### Computed density of states near the Fermi level, mean nearest-neighbour distance and bulk modulus of crystals that contain lead

Listed below are 10 crystals that contain lead together with their density of states near the Fermi level, mean nearest-neighbour distance and bulk modulus. The values come from r2SCAN calculations performed in the unnamed plane-wave code. The mean atomic mass given in the table is derived from the composition alone.

| crystal | structure | DOS within 0.2 eV of the Fermi level (states/eV per atom) | mean nearest-neighbour distance (Å) | mean atomic mass (u) | bulk modulus (GPa) |
|---|---|---|---|---|---|
| GePb4C3 | P-43m | 0.1 | 2.39 | 117 | 71.3 |
| CdAg2PbTeS3 | Cm | 0.1 | 2.57 | 95 | 48.5 |
| FeCo2Pb | Heusler | 0.2 | 2.63 | 95 | 160.0 |
| IrPb | NiAs type | 0.4 | 2.78 | 200 | 143.7 |
| PtPb | NiAs type | 0.5 | 2.80 | 201 | 108.5 |
| AuPb | NiAs type | 0.3 | 2.91 | 202 | 68.4 |
| PtPb2 | I4/mcm | 0.5 | 2.97 | 203 | 83.7 |
| NbPb2 | P6_222 | 0.6 | 3.00 | 169 | 94.2 |
| In3Pb | Cmmm | 0.4 | 3.29 | 138 | 42.0 |
| Ca3La3CdPb | R-3m | 1.0 | 3.54 | 107 | 30.9 |

A larger mean nearest-neighbour distance usually goes with a higher density of states near the Fermi level in this table. A case that does not fit is the comparison of In3Pb (mean nearest-neighbour distance 3.29 Å, density of states near the Fermi level 0.4 states/eV per atom) with PtPb (mean nearest-neighbour distance 2.80 Å, density of states near the Fermi level 0.5 states/eV per atom), where the larger mean nearest-neighbour distance is accompanied by a lower density of states near the Fermi level.